Notes on density of states near the Fermi level and formation energy in crystals that contain nickel

Calculated density of states near the Fermi level and formation energy for 9 crystals that contain nickel (PBEsol, GPAW). The mean atomic mass is not a calculated result but follows from the formula.

```
crystal	structure	DOS within 0.2 eV of the Fermi level (states/eV per atom)	mean atomic mass (u)	formation energy (eV/atom)
NiAuPd2Ge2	P-6m2	0.53	102	-0.185
Fe2Ni2CuPt3	Pmmm	0.87	110	-0.118
Al5Ni2	C2/m	0.36	36	-0.324
NiPd2Pt	Pmm2	1.60	117	0.000
NiRu2Si2Ge	P4/mmm	0.35	65	-0.453
NiSi	P6_3/mmc	0.48	43	-0.033
NiCu	CsCl type	1.64	61	0.094
MnFeCo3Ni3	P4mm	1.23	58	-0.006
In2NiCu2Ag3	Amm2	0.37	92	0.008
```

Of all entries, NiCu shows the highest formation energy (0.094 eV/atom) and NiRu2Si2Ge the lowest (-0.453 eV/atom). The density of states near the Fermi level broadly follows the formation energy: a higher formation energy usually comes with a higher density of states near the Fermi level. In2NiCu2Ag3 goes against this: its formation energy is higher than that of Fe2Ni2CuPt3 (0.008 eV/atom against -0.118 eV/atom), yet its density of states near the Fermi level of 0.37 states/eV per atom is lower than the 0.87 states/eV per atom of Fe2Ni2CuPt3. For the 3 entries that contain copper, the mean formation energy comes to -0.005 eV/atom, against -0.167 eV/atom for the others.